Calculations with r2SCAN+rVV10, carried out in the unnamed plane-wave code, yielded the change in volume per atom and maximum gap near the Fermi level of the 18 point defects in crystals that contain oxygen shown in the table.

| crystal | crystal structure | defect | change in volume (%) | max. gap near the Fermi level (eV) |
|---|---|---|---|---|
| CaZnO2 | P-4m2 | Sn-doped, cell of 32 atoms | 4.01 | 0.5 |
| Bi2SeO2 | I4/mmm | Pd-doped, cell of 25 atoms | 3.05 | 1.1 |
| ZnO | wurtzite | 4.17% Al | -0.05 | 1.2 |
| LaNbO4 | I4_1/a | Ru-doped, cell of 48 atoms | -0.01 | 1.5 |
| Al4CO4 | Cmc2_1 | 3.12% Pb | 1.27 | 1.7 |
| MgZnO2 | Pmc2_1 | 12.5% Ga | 0.96 | 2.5 |
| Ga3InO6 | Cm | 16.7% Si | 0.72 | 2.5 |
| SrTiO3 | I4/mcm | 25% Bi | 1.38 | 2.8 |
| K2BrClO6 | R3m | Se-doped, cell of 40 atoms | 0.41 | 3.2 |
| Al2GaInO6 | R3 | Sn-doped, cell of 40 atoms | 3.85 | 3.3 |
| Ca2SnO4 | Pbam | Ga-doped, cell of 56 atoms | -0.77 | 3.5 |
| LaVO4 | P2_1/c | Nb-doped, cell of 24 atoms | 1.73 | 3.9 |
| GeO2 | P4_12_12 | P-doped, cell of 24 atoms | 0.77 | 4.0 |
| LaAlO3 | R-3c | Sc-doped, cell of 40 atoms | -0.75 | 4.2 |
| BaAl2O4 | P6_322 | S-doped, cell of 42 atoms | 4.27 | 4.3 |
| LuScAl2O6 | P-3m1 | F-doped, cell of 30 atoms | 1.09 | 4.5 |
| HfSiO4 | I4_1/amd | Cu-doped, cell of 48 atoms | -0.50 | 4.7 |
| SiO2 | Ibam | Ga-doped, cell of 54 atoms | 1.05 | 5.9 |

The maximum gap near the Fermi level ranges from 0.5 eV for Sn-doped CaZnO2 to 5.9 eV for Ga-doped SiO2. No consistent connection is found here between maximum gap near the Fermi level and change in volume per atom. For the 3 crystals that contain zinc, the mean maximum gap near the Fermi level amounts to 1.4 eV. For all others it is 3.4 eV.